**Density, elastic constant C11 and elastic constant C13 in crystals that contain gallium**

Here we collect the density, elastic constant C11 and elastic constant C13 of 10 crystals that contain gallium. The values come from calculations with PET-OMat-S+D3(BJ), run in UPET. The mean atomic mass is set by the formula of each crystal. The calculations do not affect it.

```
crystal        structure  density (g/cm³)  C11 (GPa)  C13 (GPa)  mean atomic mass (u)
Ga3Se3N            P-62m             3.97         14       -1.2                  65.7
ScGaCl6               R3             2.77         47        4.1                  40.9
Al3Ga5Te8           P3m1             5.01         66        4.5                  90.6
GaIn3TeSeS2         P3m1             5.08         71       12.9                  85.6
Al3GaIn4Se6S2       P3m1             4.62         82       13.5                  71.7
Ga5InSb6            P3m1             5.53         83       25.6                  99.5
Ga2CdGeAs4         I-42m             5.37         89       47.7                  78.0
Ga5InAs6            P3m1             5.29        110       29.9                  76.1
Ga5InP6             P3m1             4.26        137       35.8                  54.1
AlGaIn2S6             R3             4.38        139       49.9                  51.9
```

There is a trend between the elastic constant C11 and the elastic constant C13. Crystals with a higher elastic constant C11 mostly show a higher elastic constant C13. Ga5InAs6 and Ga2CdGeAs4 go against this trend. Ga5InAs6 has the higher elastic constant C11 of the two, 110 GPa against 89 GPa. Yet its elastic constant C13 is lower: 29.9 GPa against 47.7 GPa. We can split the table in two. The 3 crystals that contain selenium average 8.4 GPa in elastic constant C13. The others average 28.2 GPa. Along Ga5InP6 35.8 GPa, Ga5InAs6 29.9 GPa, Ga5InSb6 25.6 GPa, only one element is replaced, each time by the next one down its group. Each step lowers the elastic constant C13. Of all crystals here, AlGaIn2S6 has the highest elastic constant C13, with 49.9 GPa. At the other end is Ga3Se3N, with -1.2 GPa.